The table below lists the mean nearest-neighbour distance and density I have calculated so far for 15 crystals that contain carbon, using PET-OMat-S in UPET. The column of mean atomic mass is derived from the formula of each crystal rather than calculated.

| crystal | structure | mean nearest-neighbour distance (Å) | density (g/cm³) | mean atomic mass (u) |
|---|---|---|---|---|
| LiVC2O6 | R32 | 1.47 | 2.885 | 17.8 |
| Fe4C | P-43m | 1.78 | 7.037 | 47.1 |
| Na2PC2N | Pmm2 | 1.81 | 1.580 | 19.2 |
| Si5Ge2C5 | Cm | 1.85 | 2.965 | 28.8 |
| VSi5C6 | P-4m2 | 1.90 | 3.406 | 22.0 |
| Si2SnC3 | Cm | 1.94 | 4.722 | 35.2 |
| GeC | P6_3mc | 1.99 | 5.759 | 42.3 |
| ZrAl4C4 | P-3m1 | 2.05 | 3.822 | 27.5 |
| SiGe4C3 | Pmm2 | 2.06 | 5.037 | 44.3 |
| BaTeCNCl | P2_1/m | 2.09 | 3.841 | 65.3 |
| Ta2CN | P-62m | 2.11 | 13.551 | 97.0 |
| Ti2CN | R-3m | 2.14 | 5.103 | 30.4 |
| ZrSi3Ge3C | Pmm2 | 2.20 | 4.195 | 50.7 |
| GePb3C2 | C222_1 | 2.42 | 8.500 | 119.7 |
| Ge2Pb5C3 | R3m | 2.49 | 8.377 | 121.7 |

As far as I can see, the mean atomic mass tends to follow the mean nearest-neighbour distance: where the mean nearest-neighbour distance is larger, the mean atomic mass is usually higher too. The trend does not hold for ZrAl4C4 and Fe4C. Although the mean nearest-neighbour distance of ZrAl4C4 is larger (2.05 Å compared with 1.78 Å), its mean atomic mass of 27.5 u is lower than the 47.1 u of Fe4C. The mean nearest-neighbour distance ranges from 1.47 Å for LiVC2O6 to 2.49 Å for Ge2Pb5C3. Although Ta2CN (2.11 Å) and Ti2CN (2.14 Å) are nearly equal in mean nearest-neighbour distance, they differ clearly in mean atomic mass, with 97.0 u and 30.4 u respectively.